Calculated minimum optical phonon frequency and volume per atom of crystals that contain silicon

For each of 9 crystals that contain silicon, the table records the minimum optical phonon frequency and volume per atom as calculated with PET-MAD-S 1.6 in UPET 0.3.1.

```
crystal            min. optical phonon at Γ (cm⁻¹)  volume per atom (Å³)
SiGe5Sb8 (Pm)                                  -39                 31.62
SiGe3 (P6_3mc)                                  52                 22.13
SrAg2Si2 (I4/mmm)                               89                 20.23
GaSi11 (Cm)                                     58                 15.53
Pd2Pt4Si3 (Amm2)                                39                 14.47
HfBeSi (P6_3/mmc)                              136                 13.91
W5Si7Ge3 (Fmm2)                                 95                 13.85
TaSi4C5 (R3m)                                   97                 11.10
ZnSiN2 (R3m)                                   181                 10.44
```

At one end of the range stands ZnSiN2, with a minimum optical phonon frequency of 181 cm⁻¹. At the other stands SiGe5Sb8, with -39 cm⁻¹. On the whole, the volume per atom is smaller where the minimum optical phonon frequency is higher. The tendency does not hold for SrAg2Si2 and Pd2Pt4Si3. With a minimum optical phonon frequency of 89 cm⁻¹, SrAg2Si2 exceeds Pd2Pt4Si3 (39 cm⁻¹), while its volume per atom of 20.23 Å³ is larger than the 14.47 Å³ of Pd2Pt4Si3. Splitting the table gives a mean minimum optical phonon frequency of 36 cm⁻¹ for the 3 crystals that contain germanium and of 100 cm⁻¹ for all others. Where the table gives a phonon frequency with a minus sign, the frequency is imaginary, and the structure cannot be regarded as stable in this form.